Crystals that contain arsenic: density of states near the Fermi level and density

The table below lists 12 crystals that contain arsenic with their density of states near the Fermi level and density, all of them calculated with LDA in VASP 6.6.1.

```
crystal,structure,DOS within 0.2 eV of the Fermi level (states/eV per atom),density (g/cm³)
SiSnAs2,P3m1,0.411,4.9
Cs2NiAsI,Ima2,0.643,5.0
AlBSbAs,R3m,0.342,5.2
Ga3AsPN,P3m1,0.083,5.2
Al2In2As3N,Pm,0.085,5.3
GaB3As4,R3m,0.077,5.4
BAs,NiAs type,0.310,5.9
BAs,rock salt,0.384,6.0
PdSiAs,half-Heusler,0.523,6.8
NiCu3As2,P-4m2,0.387,8.5
InPb2AsO6,P4/mmm,0.041,9.2
TaAs2,I4/mmm,0.432,11.4
```

If you run down the column, Cs2NiAsI has the highest density of states near the Fermi level at 0.643 states/eV per atom, and InPb2AsO6 has the lowest at 0.041 states/eV per atom. Sorting by density of states near the Fermi level leaves the densities scattered, so for this set there is no clear link between them.

With LDA, volumes usually come out slightly smaller than measured, which makes the densities slightly too high.